Below are r2SCAN+rVV10 values of gap between filled and empty levels and distance to the site's neighbours for 10 bismuth-doped crystals that contain silicon, obtained with the unnamed code.

\begin{tabular}{lrrrr}
\hline
crystal & crystal structure & defect & gap between filled and empty levels (eV) & mean distance to neighbours (Å) \\
\hline
CuSiO3 & Pmma & Bi-doped, cell of 30 atoms & 0.2 & 2.0792 \\
SiS2 & Ibam & Bi-doped, cell of 48 atoms & 0.4 & 2.5870 \\
SiO2 & I-42d & Bi-doped, cell of 48 atoms & 0.8 & 2.0965 \\
WSi2 & P6\_222 & Bi-doped, cell of 27 atoms & 0.0 & 2.7591 \\
Si11Ge3 & Cm & Bi-doped, cell of 28 atoms & 0.0 & 2.6680 \\
SiN2 & Pa-3 & Bi-doped, cell of 48 atoms & 0.2 & 2.1860 \\
In2Si2O7 & C2/m & Bi-doped, cell of 33 atoms & 3.6 & 2.3656 \\
Si3Ge3Sn2 & Cm & Bi-doped, cell of 32 atoms & 0.0 & 2.7177 \\
CdSiP2 & I-42d & Bi-doped, cell of 40 atoms & 0.0 & 2.7598 \\
Si & Ia-3 & Bi-doped, cell of 64 atoms & 0.0 & 2.6792 \\
\hline
\end{tabular}

Distance to the site's neighbours and gap between filled and empty levels tend to move in opposite directions across the table. Counter to this, the gap between filled and empty levels of Bi-doped In2Si2O7 (3.6 eV) is larger than that of Bi-doped CuSiO3 (0.2 eV), although Bi-doped In2Si2O7 has the larger distance to the site's neighbours (2.3656 Å against 2.0792 Å).